## Screening crystals that contain oxygen by effective electron mass and mean nearest-neighbour distance

This screening covered 12 crystals that contain oxygen. Their effective electron mass and mean nearest-neighbour distance were computed with r2SCAN in VASP 6.6.1 and are collected in the table.

| crystal | structure | electron mass (mₑ) | mean nearest-neighbour distance (Å) |
|---|---|---|---|
| SiPbO3 | Amm2 | 0.245 | 1.81 |
| Ga2O3 | C2/m | 0.256 | 1.87 |
| KNaNbBiO6 | F-43m | 0.261 | 2.16 |
| GdInO3 | P-3m1 | 0.306 | 2.24 |
| ScInO3 | R3m | 0.315 | 2.09 |
| BaSnO3 | I4/m | 0.390 | 2.10 |
| Si3SnO8 | P2/m | 0.447 | 1.81 |
| BaSr2Si6N2O12 | P-3 | 0.504 | 1.76 |
| Y3GaCu4O8 | C2/m | 0.671 | 1.91 |
| Ba2HfTiO6 | P4/mmm | 0.736 | 2.18 |
| TlSbO3 | R-3 | 0.744 | 2.11 |
| VCdO3 | Cmcm | 0.882 | 1.87 |

Set against the mean nearest-neighbour distance, the effective electron mass of these crystals shows no evident trend. With almost equal mean nearest-neighbour distance, 2.10 Å for BaSnO3 and 2.11 Å for TlSbO3, the two crystals still differ clearly in effective electron mass: 0.390 mₑ and 0.744 mₑ.